## Electron affinity and mean nearest-neighbour distance for a set of films that contain arsenic

For 8 films that contain arsenic, we collect here the electron affinity and mean nearest-neighbour distance as obtained from PBE+D3(BJ) calculations carried out in CP2K.

```
crystal               crystal structure                     film  electron affinity (eV)  mean nearest-neighbour distance (Å)
AlGaBiAs(11-20)                     R3m                    4.3 Å                    3.63                                2.514
AlGa2In3As3P3(10-10)               P31m                   18.5 Å                    3.92                                2.459
Al2AsP(11-20)                       R3m                    3.9 Å                    3.72                                2.335
Ga5As2P3(110)                         –  10 Å, As at the surface                    3.99                                2.356
Al4As3P(10-10)                        –   14 Å, P at the surface                    4.05                                2.398
CaCdAsBr(11-20)                   P-6m2                    4.8 Å                    2.81                                2.736
In5SbAs2P2(100)                    Imm2                    4.4 Å                    3.53                                2.590
AlAs(110)                   zinc blende                   16.2 Å                    4.15                                2.451
```

On the whole, the electron affinity is smaller where the mean nearest-neighbour distance is larger, although the trend is not strict. An example of an exception is provided by AlAs(110) and Al2AsP(11-20). The mean nearest-neighbour distance is larger for AlAs(110) (2.451 Å) than for Al2AsP(11-20) (2.335 Å), but the electron affinity is larger for AlAs(110), at 4.15 eV against 3.72 eV. The electron affinity ranges from 2.81 eV for CaCdAsBr(11-20) to 4.15 eV for AlAs(110). If we separate the 5 crystals that contain aluminium from the rest, their mean electron affinity is 3.89 eV, against 3.44 eV for the others.